Volume per atom, density and formation energy of crystals of space group R-3m

Here we look at 11 crystals of space group R-3m. Their volume per atom, density and formation energy were calculated in UPET 0.3.1 with PET-MAD-S 1.6, and the table below shows the results. The mean atomic mass is included for comparison. It follows from the formula rather than from any calculation.

\begin{tabular}{lrrrr}
\hline
crystal & volume per atom (Å³) & density (g/cm³) & formation energy (eV/atom) & mean atomic mass (u) \\
\hline
NaAs3 & 34.39 & 2.99 & 0.2963 & 62 \\
YZr2 & 26.02 & 5.77 & 0.0845 & 90 \\
Al7Ga & 16.05 & 3.35 & 0.0204 & 32 \\
GaP & 20.28 & 4.12 & -0.3901 & 50 \\
Nb3Ru2N5 & 10.24 & 8.93 & -0.5577 & 55 \\
Nb2GaC & 14.54 & 7.64 & -0.5885 & 67 \\
TaVC2 & 10.04 & 10.58 & -0.6535 & 64 \\
CdPb3Se4 & 27.78 & 7.84 & -0.6740 & 131 \\
CaGa2P2 & 20.96 & 3.83 & -0.8115 & 48 \\
TiNb4C2N3 & 10.83 & 7.44 & -1.0556 & 49 \\
HfV3N4 & 9.42 & 8.54 & -1.3379 & 48 \\
\hline
\end{tabular}

Of all the crystals here, NaAs3 has the largest volume per atom (34.39 Å³), while HfV3N4 has the smallest (9.42 Å³). Crystals with a larger volume per atom tend to have a lower density. You can see an exception in CdPb3Se4 and Al7Ga: CdPb3Se4 has the larger volume per atom of the two, 27.78 Å³ compared with 16.05 Å³, and still its density (7.84 g/cm³) is higher than that of Al7Ga (3.35 g/cm³). For CdPb3Se4, the larger volume per atom is outweighed by heavier atoms, with a mean atomic mass of 131 u against 32 u for Al7Ga. Dividing mass by volume per atom then gives CdPb3Se4 the higher density.